Below are 20 crystals of space group R3m with their shear modulus, formation energy and transverse speed of sound. All values are calculated: PET-OMat-S, run in UPET. I cannot tell from these calculations whether every crystal here can be made. Some of them exist only on paper.

| crystal | shear modulus (GPa) | formation energy (eV/atom) | transverse speed of sound (km/s) |
|---|---|---|---|
| LiYTe2 | 4.15 | −1.06 | 1.0 |
| Mg6CdTe4Se3 | 13.21 | −0.95 | 1.9 |
| Zn3Cd2TeS4 | 20.79 | −0.61 | 2.1 |
| Al4GaP5 | 48.01 | −0.59 | 4.3 |
| Al7As6P | 40.89 | −0.50 | 3.5 |
| Zn3Hg2Se3S2 | 21.63 | −0.48 | 1.9 |
| ZrVWC2 | 116.12 | −0.41 | 3.5 |
| Cs3RbAu7Sn2 | 11.07 | −0.39 | 1.2 |
| Zn5Hg2Te6S | 17.04 | −0.37 | 1.7 |
| CrCdSe2 | 6.92 | −0.36 | 1.2 |
| Ga7As5P2 | 40.44 | −0.35 | 2.9 |
| AlGa3InAs5 | 34.16 | −0.32 | 2.7 |
| Al2Ga3BiAs4 | 30.00 | −0.27 | 2.4 |
| Zn2AuPtGe2 | 12.00 | −0.25 | 1.1 |
| In2AsP | 28.48 | −0.22 | 2.4 |
| Ti2Al2Cu | 23.64 | −0.07 | 2.3 |
| Al3CoNi | 51.62 | −0.07 | 3.3 |
| Si6SnC7 | 149.03 | −0.03 | 6.2 |
| HfSiC2 | 54.23 | −0.03 | 2.8 |
| CoNi2Pd | 83.68 | 0.07 | 2.9 |

Where the transverse speed of sound is higher, the shear modulus is mostly higher as well. Al4GaP5 and CoNi2Pd go against this. Al4GaP5 has the higher transverse speed of sound (4.3 km/s against 2.9 km/s), yet its shear modulus is lower: 48.01 GPa against 83.68 GPa. The shear modulus is highest for Si6SnC7, with 149.03 GPa, and lowest for LiYTe2, with 4.15 GPa.